The table lists the outward shift of the neighbours, maximum shift of a host atom and defect formation energy of 9 point defects in crystals that contain molybdenum, calculated with r2SCAN+D3(BJ) in the unnamed plane-wave code.

| crystal | crystal structure | defect | mean outward shift of neighbours (Å) | max. shift of a host atom (Å) | defect formation energy (eV) |
|---|---|---|---|---|---|
| WMo3Se8 | P-6m2 | Se vacancy (site 4 of 4), cell of 47 atoms | 0.0 | 0.052 | 3.27 |
| W3MoS8 | P-6m2 | S vacancy (site 2 of 4), cell of 47 atoms | 0.0 | 0.050 | 3.57 |
| Mo3B2 | P4/mbm | Mo vacancy (6-fold site), cell of 29 atoms | 0.0 | 0.060 | 2.22 |
| Mo4Se5S3 | Cm | S vacancy (site 3 of 3), cell of 23 atoms | 0.0 | 0.075 | 3.56 |
| Mo3TeSeS4 | Cm | Se-on-S antisite (site 2 of 4), cell of 27 atoms | 0.0 | 0.040 | 0.46 |
| Mo4Te3S5 | P3m1 | S vacancy (site 4 of 5), cell of 35 atoms | 0.0 | 0.132 | 3.69 |
| W2MoSeS5 | – | S-on-W antisite (next to 5 S and 1 Se), sheet, cell of 27 atoms | 0.1 | 0.120 | 5.92 |
| TaMoSeS3 | P3m1 | Mo vacancy, cell of 23 atoms | 0.1 | 0.083 | 6.97 |
| WMoSe2S2 | Cm | S-on-W antisite, cell of 36 atoms | 0.2 | 0.399 | 6.33 |

A larger outward shift of the neighbours mostly goes with a higher defect formation energy in this table. One case against the trend: for the S-on-W antisite in WMoSe2S2 the outward shift of the neighbours is 0.2 Å and the defect formation energy is 6.33 eV, for the Mo vacancy in TaMoSeS3 the outward shift of the neighbours is 0.1 Å and the defect formation energy is 6.97 eV. The larger outward shift of the neighbours here comes with the lower defect formation energy. The highest defect formation energy belongs to the Mo vacancy in TaMoSeS3, at 6.97 eV. The lowest defect formation energy belongs to the Se-on-S antisite in Mo3TeSeS4, at 0.46 eV. Defects are neutral. Energies refer to atoms exchanged with the pure elements.